Crystals of space group P-3m1: computed volume per atom, density and formation energy

The table lists the volume per atom, density and formation energy of 9 crystals of space group P-3m1, which we calculate with PET-OMAD-S in UPET 0.3.1.

| crystal | volume per atom (Å³) | density (g/cm³) | formation energy (eV/atom) |
|---|---|---|---|
| Zr2CN | 12.24 | 7.07 | -1.4800 |
| Ca2HN | 15.71 | 2.51 | -0.8202 |
| Ta3SiC2 | 12.78 | 12.88 | -0.5485 |
| LiSbTe2 | 27.45 | 5.81 | -0.4296 |
| AuPtSn2 | 21.10 | 12.38 | -0.3973 |
| PtTeSe | 21.92 | 10.14 | -0.3788 |
| ZnSn2Te3 | 27.86 | 6.81 | -0.2485 |
| SbTe | 31.02 | 6.67 | -0.1071 |
| Al2In | 19.60 | 4.77 | 0.1029 |

The volume per atom spans from 12.24 Å³ for Zr2CN to 31.02 Å³ for SbTe. The table shows a tendency for the formation energy to increase with the volume per atom. A comparison of LiSbTe2 and Al2In runs against this tendency. LiSbTe2 has the larger volume per atom of the two (27.45 Å³ against 19.60 Å³), while its formation energy (-0.4296 eV/atom) is lower than that of Al2In (0.1029 eV/atom). Averaging over the 4 crystals that contain tellurium, we obtain a volume per atom of 27.06 Å³. The remaining crystals average 16.29 Å³.